Here we compare density of states near the Fermi level and work function for 6 films with (100) faces. The values come from calculations with r2SCAN, run in the unnamed code. Before these calculations, the crystal structures had been relaxed with another method, PBE.

<table>
<tr><th>crystal</th><th>crystal structure</th><th>film</th><th>DOS within 0.2 eV of the Fermi level (states/eV per atom)</th><th>work function (eV)</th></tr>
<tr><td>ZrHfN(100)</td><td>Pmn2_1</td><td>6.6 Å</td><td>0.815</td><td>3.2</td></tr>
<tr><td>Fe2CoNi(100)</td><td>Imm2</td><td>7.4 Å</td><td>0.866</td><td>4.2</td></tr>
<tr><td>Fe7Ru2C3(100)</td><td>–</td><td>8 Å, Ru at the surface</td><td>0.614</td><td>4.2</td></tr>
<tr><td>Ru4Si2GeSn(100)</td><td>–</td><td>10 Å, Sn at the surface</td><td>0.696</td><td>4.4</td></tr>
<tr><td>CoNi2Si6(100)</td><td>I4/mmm</td><td>7.6 Å</td><td>0.262</td><td>5.0</td></tr>
<tr><td>Si2GeC(100)</td><td>Pmn2_1</td><td>5.0 Å</td><td>0.275</td><td>5.2</td></tr>
</table>

Work function spans from 3.2 eV for ZrHfN(100) to 5.2 eV for Si2GeC(100). So Si2GeC(100) has the largest work function and ZrHfN(100) the smallest work function. Crystals with a higher density of states near the Fermi level mostly have a smaller work function. The trend is not strict.

Take Fe2CoNi(100) and ZrHfN(100). Fe2CoNi(100) has the higher density of states near the Fermi level, 0.866 states/eV per atom against 0.815 states/eV per atom. But its work function is larger, 4.2 eV against 3.2 eV. Split the table in two. The 3 crystals that contain silicon average 4.9 eV in work function, the others 3.9 eV.